Young's modulus, elastic constant C33 and elastic constant C12 across crystals of space group P4/mmm

For 11 crystals of space group P4/mmm, I ran HSE06 calculations in the unnamed plane-wave code and collected the Young's modulus, elastic constant C33 and elastic constant C12 in the table below.

| crystal | Young's modulus (GPa) | C33 (GPa) | C12 (GPa) |
|---|---|---|---|
| TaW2Mo3 | 360.4 | 513.84 | 172.78 |
| GaNi5P | 257.2 | 318.40 | 163.43 |
| NiPd2Sn | 176.5 | 243.28 | 135.06 |
| NbAl5Ni4 | 208.6 | 217.07 | 126.79 |
| Rh2WMo | 443.6 | 545.18 | 93.77 |
| FeSi2 | 366.1 | 526.88 | 88.04 |
| In4CoPd | 95.1 | 136.57 | 68.97 |
| TiAl5Rh | 183.2 | 239.04 | 58.47 |
| Pt2WMo | 422.5 | 520.71 | 58.28 |
| CdPbSe2 | 72.2 | 122.56 | 51.06 |
| Y3Zn2Ag | 88.3 | 97.85 | 48.46 |

Rh2WMo has the highest Young's modulus in the table at 443.6 GPa, and CdPbSe2 the lowest Young's modulus at 72.2 GPa. There is a tendency for the elastic constant C33 to be higher where the Young's modulus is higher. An exception to this is NbAl5Ni4 compared with NiPd2Sn. Its Young's modulus is higher (208.6 GPa against 176.5 GPa), and still its elastic constant C33 (217.07 GPa) is lower than that of NiPd2Sn (243.28 GPa). Of these crystals, 3 contain molybdenum. Their mean Young's modulus is 408.8 GPa, while the others have a mean of 180.9 GPa.